# Calculated minimum direct gaps of crystals that contain titanium

The 16 crystals that contain titanium in the table are listed with their minimum direct gaps. These were obtained from calculations with r2SCAN0 in VASP. Before these calculations, the structures were relaxed with r2SCAN. Unlike the other columns, the mean atomic mass is fixed by the chemical formula.

| crystal | structure | minimum direct gap (eV) | mean atomic mass (u) |
|---|---|---|---|
| Y2Ti2O7 | C2/m | 6.8 | 35.05 |
| La2TiO5 | Pnma | 6.4 | 50.71 |
| TiSnO4 | Pnc2 | 5.7 | 38.43 |
| Sr2HfTiO6 | Amm2 | 5.5 | 49.76 |
| CaTi2PbO6 | P4mm | 5.5 | 43.90 |
| Ba2TiSnO6 | P4/mmm | 5.5 | 53.72 |
| ZrTiPb2O6 | Fm-3m | 5.0 | 64.95 |
| Sc2Ti2O7 | Fd-3m | 5.0 | 27.06 |
| Ba2HfTiO6 | P4/mmm | 5.0 | 59.70 |
| BaCaTi2O6 | P4mm | 5.0 | 36.91 |
| Ti3Bi4O12 | I4/mmm | 4.8 | 61.66 |
| Sr4ZrTi3O12 | Pmmm | 4.7 | 38.86 |
| Ti2SnPb3O9 | Pm | 4.5 | 65.34 |
| Rb2TiCl6 | Fm-3m | 4.5 | 47.94 |
| CaTi2SnO6 | P4mm | 4.4 | 35.05 |
| TiWO5 | Pm | 3.5 | 44.53 |

The minimum direct gap ranges from 3.5 eV for TiWO5 to 6.8 eV for Y2Ti2O7. No clear connection between the mean atomic mass and the minimum direct gap can be seen here. For CaTi2PbO6, the mean atomic mass is 43.90 u and the minimum direct gap is 5.5 eV. For TiWO5, these are 44.53 u and 3.5 eV. The mean atomic mass is nearly the same, the minimum direct gap clearly is not.